Listed below are the shear modulus, elastic constant C11 and lattice parameter a of 6 crystals of space group P6/mmm that contain lead. All values were calculated with PET-OMat-S using UPET 0.3.1.

```
crystal   shear modulus (GPa)  C11 (GPa)  a (Å)
Fe3Ge2Pb                 62.2        199   5.27
LaOs3Pb2                 38.5        177   5.73
LaRu3Pb2                 48.3        160   5.85
YRu3Pb2                  44.1        159   5.74
LaNi3Pb2                 33.1        117   5.84
LaTiPb4                   8.4         71   5.43
```

Fe3Ge2Pb has the highest elastic constant C11 of the table, 199 GPa, and LaTiPb4 the lowest, 71 GPa. Crystals with a higher elastic constant C11 tend to have a higher shear modulus as well. An exception is LaOs3Pb2: its elastic constant C11 is higher than that of LaRu3Pb2 (177 GPa against 160 GPa), yet its shear modulus is lower (38.5 GPa against 48.3 GPa).